This screening covers 19 boron-doped crystals that contain germanium. For each crystal, the change in volume per atom, distance to the site's neighbours and substitution energy were computed at the PET-MAD-S 1.6 level using UPET.

| crystal | crystal structure | defect | change in volume (%) | mean distance to neighbours (Å) | substitution energy (eV) |
|---|---|---|---|---|---|
| SiGeO4 | Cmmm | B-doped, cell of 48 atoms | 1.2 | 1.97 | 5.5 |
| Si4GeC3 | P-43m | B-doped, cell of 64 atoms | -1.1 | 1.87 | 1.1 |
| SiGe2Sn | R3m | B-doped, cell of 28 atoms | -3.2 | 2.18 | 1.1 |
| Si3Ge5Sn2 | I-4m2 | B-doped, cell of 30 atoms | -2.7 | 2.17 | 1.0 |
| Si2Ge3Sn | P3m1 | B-doped, cell of 24 atoms | -3.6 | 2.19 | 1.0 |
| SiGeSn2 | P3m1 | B-doped, cell of 32 atoms | -2.8 | 2.30 | 0.9 |
| SiGe7 | R3 | B-doped, cell of 32 atoms | -2.7 | 2.15 | 0.9 |
| Si2Ge7Sn | R3m | B-doped, cell of 30 atoms | -3.5 | 2.15 | 0.8 |
| Si4Ge5Sn | I-4m2 | B-doped, cell of 30 atoms | -2.8 | 2.14 | 0.8 |
| Si3Ge | P-6m2 | B-doped, cell of 32 atoms | -2.5 | 2.12 | 0.8 |
| Si3Ge5 | R3m | B-doped, cell of 32 atoms | -2.6 | 2.16 | 0.7 |
| SiGe | R3m | B-doped, cell of 32 atoms | -2.7 | 2.12 | 0.6 |
| Si7Ge | Pm | B-doped, cell of 32 atoms | -2.6 | 2.09 | 0.6 |
| SiGe2 | Pm | B-doped, cell of 24 atoms | -3.7 | 2.12 | 0.5 |
| Si11Ge | C2 | B-doped, cell of 36 atoms | -2.4 | 2.07 | 0.4 |
| Si3GeC2 | I-4m2 | B-doped, cell of 30 atoms | 1.3 | 1.98 | -0.2 |
| Si4GeC | Cm | B-doped, cell of 36 atoms | 1.0 | 2.06 | -0.6 |
| Si2GeC | R3m | B-doped, cell of 64 atoms | 0.4 | 2.07 | -1.1 |
| Si3Ge3SnC | Pmm2 | B-doped, cell of 32 atoms | 1.0 | 2.10 | -1.1 |

The distance to the site's neighbours of B-doped SiGeSn2 is the largest in this set, at 2.30 Å. At the other end, B-doped Si4GeC3 has a distance to the site's neighbours of 1.87 Å. Change in volume per atom and distance to the site's neighbours tend to move in opposite directions. Where the change in volume per atom is larger, the distance to the site's neighbours is usually smaller. Compare B-doped Si3Ge5Sn2 with B-doped SiGe2. The change in volume per atom is -2.7 % for B-doped Si3Ge5Sn2 and -3.7 % for B-doped SiGe2. The distance to the site's neighbours, however, is 2.17 Å for B-doped Si3Ge5Sn2 and 2.12 Å for B-doped SiGe2, so that of B-doped Si3Ge5Sn2 is larger. The 5 crystals that contain carbon have a mean distance to the site's neighbours of 2.02 Å. For the others, the mean is 2.14 Å.